### Single layers, with maximum atomic spin moment and mean nearest-neighbour distance

Here are 8 single layers. The maximum atomic spin moment and mean nearest-neighbour distance in each row come from r2SCAN calculations run in VASP.

| crystal | max. spin moment of an atom (μB) | mean nearest-neighbour distance (Å) |
|---|---|---|
| CuF2 | 0.76 | 1.9121 |
| TiCl3 | 0.89 | 2.4240 |
| CoBrCl | 2.62 | 2.4860 |
| VSe2 | 1.35 | 2.4984 |
| VWSe4 | 0.95 | 2.5078 |
| ZnCoBr4 | 2.59 | 2.5971 |
| Cr2I3Br3 | 3.14 | 2.6043 |
| Zn3CoBr8 | 2.59 | 2.6056 |

Crystals with a larger maximum atomic spin moment mostly have a larger mean nearest-neighbour distance too. VWSe4 and CoBrCl are one counterexample. The maximum atomic spin moment of CoBrCl (2.62 μB) is larger than that of VWSe4 (0.95 μB), but the mean nearest-neighbour distance of CoBrCl (2.4860 Å) is smaller than that of VWSe4 (2.5078 Å). The 4 crystals that contain bromine have a mean maximum atomic spin moment of 2.73 μB. The others average 0.99 μB. The maximum atomic spin moment ranges from 0.76 μB for CuF2 up to 3.14 μB for Cr2I3Br3.